Films that contain nitrogen and their calculated surface energy, electron affinity and minimum direct gap

Using CP2K 2026.2 with PBEsol, the surface energy, electron affinity and minimum direct gap were calculated for 9 films that contain nitrogen, and the results are collected below.

```
crystal         crystal structure    film  surface energy (J/m²)  electron affinity (eV)  minimum direct gap (eV)
LaCN2Cl(010)               P2_1/m   4.0 Å                  0.513                    3.00                     3.57
GeSnN2(010)                  Ima2   7.7 Å                  1.081                    3.50                     1.79
GaN(110)              zinc blende   8.0 Å                  1.954                    4.30                     1.62
Ga5InN6(10-10)               P31m  14.6 Å                  1.776                    4.65                     1.42
Ca2BrN(11-20)                R-3m   3.7 Å                  0.678                    1.80                     1.17
Y2ScInN4(110)                P4mm   4.7 Å                  0.985                    2.54                     0.89
Ge3N4(0001)                P6_3/m   7.7 Å                  2.079                    5.33                     0.73
BC2N(110)                  P222_1   7.7 Å                  3.405                    4.67                     0.63
TaSeN(001)                 P2_1/c   5.6 Å                  1.233                    5.30                     0.60
```

The highest surface energy in the table belongs to BC2N(110) (3.405 J/m²). The lowest belongs to LaCN2Cl(010) (0.513 J/m²). The table shows a tendency for electron affinity and surface energy to increase together: where the electron affinity is larger, the surface energy is mostly higher. The tendency does not hold for TaSeN(001) compared with GaN(110). Although the electron affinity of TaSeN(001) is larger, 5.30 eV as opposed to 4.30 eV, its surface energy of 1.233 J/m² is lower than the 1.954 J/m² of GaN(110). Ga5InN6(10-10) and BC2N(110) have nearly the same electron affinity (4.65 eV and 4.67 eV) but clearly different values of surface energy (1.776 J/m² and 3.405 J/m²).